**Band gaps for a set of crystals that contain lead**

For 8 crystals that contain lead, the following table gives the band gaps as calculated with RPBE in Quantum ESPRESSO. The crystal structures come from an earlier relaxation with PBE. The mean atomic mass is given by the formula and is not a calculated result.

```
crystal	structure	band gap (eV)	mean atomic mass (u)
Ba2Hf3PbO9	P4/mmm	3.472	77.42
PbTiO3	cubic perovskite	1.705	60.61
AuSn2Pb2	Aea2	0.000	169.76
SnPb4Se5	I4/mmm	0.210	134.24
AuGe2Pb2	Aea2	0.000	151.33
AuSi2Pb2	Aea2	0.000	133.51
GePb3Se4	P4/mmm	0.307	126.26
PbClF	P4/nmm	3.636	87.22
```

For the crystals that contain gold, 3 in number, the mean band gap is 0.000 eV, while the remaining crystals average 1.866 eV. The table shows a general tendency for the mean atomic mass to decrease as the band gap increases, although not in every case. Compared with PbTiO3, PbClF has a larger band gap, 3.636 eV against 1.705 eV, but a mean atomic mass that is higher, 87.22 u against 60.61 u. The band gaps here come from RPBE, which usually underestimates them relative to measurement.